The table below gives the volume per atom and density of 16 crystals that contain gallium, calculated with SevenNet-l3i5 in SevenNet. The mean atomic mass in the table is not a result of the calculations. It follows directly from the formula.

```
crystal,mean atomic mass (u),volume per atom (Å³),density (g/cm³)
ScAl2GaN4 (P4mm),28,9.630,4.8
Ga2O3 (Cmcm),37,9.672,6.4
Cr2GaC (P6_3/mmc),46,11.146,6.9
Ga2Cu9Au (P3m1),76,13.187,9.5
AlGaIn2N4 (Cm),48,13.481,5.9
GaPd5As (P4/mmm),97,15.918,10.1
TaGaGeC (R3m),84,17.229,8.1
GaInSbN (R3m),80,22.524,5.9
Ga4As3P (Amm2),67,22.921,4.8
Ga4BiP3 (P-4m2),73,23.555,5.1
GaAl3As4 (P-43m),56,23.708,3.9
Al2Ga3As5 (I-4m2),64,23.773,4.5
GaHg2 (P-62m),157,24.896,10.5
SrGa2In2 (Imm2),91,25.878,5.9
GaInSbAs (P2),95,29.723,5.3
GaIn5Sb2As3P (Cm),95,30.146,5.2
```

- The volume per atom is largest for GaIn5Sb2As3P and smallest for ScAl2GaN4, at 30.146 Å³ and 9.630 Å³.
- There is a general tendency for the mean atomic mass to be higher where the volume per atom is larger.
- This does not hold for Al2Ga3As5 and GaPd5As. The volume per atom of Al2Ga3As5 is larger, at 23.773 Å³ against 15.918 Å³, but its mean atomic mass is lower, at 64 u against 97 u.
- Comparing GaAl3As4 with Ga2Cu9Au gives a further counterexample: the volume per atom is 23.708 Å³ for GaAl3As4 and 13.187 Å³ for Ga2Cu9Au, whereas the mean atomic mass is 56 u for GaAl3As4 and 76 u for Ga2Cu9Au, so the mean atomic mass of GaAl3As4 is lower despite its larger volume per atom.
- The mean volume per atom is 27.464 Å³ for the 3 crystals that contain antimony, against 18.076 Å³ for the rest.